**Minimum direct gap, mean nearest-neighbour distance and density computed for a set of crystals that contain bismuth**

Below are the calculated minimum direct gap, mean nearest-neighbour distance and density of 11 crystals that contain bismuth. The calculations used MS2 as implemented in VASP.

\begin{tabular}{lrrr}
\hline
crystal & minimum direct gap (eV) & mean nearest-neighbour distance (Å) & density (g/cm³) \\
\hline
Ba2TaBiO6 (Pmm2) & 2.39 & 2.13 & 7.194 \\
SrBi2O6 (P-31m) & 1.77 & 2.17 & 6.851 \\
NbPb2BiO6 (Pmm2) & 1.69 & 2.09 & 8.043 \\
Bi2SeO2 (I4/mmm) & 1.57 & 2.51 & 9.582 \\
Li3Bi (P6\_3/mmc) & 1.03 & 2.72 & 4.682 \\
CuBiCl4 (R-3m) & 0.97 & 2.42 & 4.811 \\
CuBiF4 (R-3m) & 0.85 & 2.30 & 6.936 \\
CuBiBr4 (R-3m) & 0.81 & 2.54 & 5.793 \\
BaLiBi (P6\_3/mmc) & 0.69 & 3.15 & 5.936 \\
KMgBi (P4/nmm) & 0.54 & 3.22 & 4.474 \\
AlGaBiAs (I2\_12\_12\_1) & 0.27 & 2.53 & 5.905 \\
\hline
\end{tabular}

The highest density in the table belongs to Bi2SeO2 (9.582 g/cm³), the lowest to KMgBi (4.474 g/cm³). As a rule, though not without exceptions, the mean nearest-neighbour distance is smaller for crystals whose density is higher. A departure from this pattern is seen for Bi2SeO2 and SrBi2O6. Their densities are 9.582 g/cm³ and 6.851 g/cm³, so Bi2SeO2 has the higher density, but the mean nearest-neighbour distances are 2.51 Å and 2.17 Å, so the mean nearest-neighbour distance of Bi2SeO2 is larger. Here, too, the tendency does not hold. For BaLiBi, the density is higher than for CuBiCl4 (5.936 g/cm³ and 4.811 g/cm³), whereas the mean nearest-neighbour distance is larger (3.15 Å and 2.42 Å). Of the crystals in the table, 4 contain oxygen. Their mean density is 7.918 g/cm³, against 5.505 g/cm³ for the others.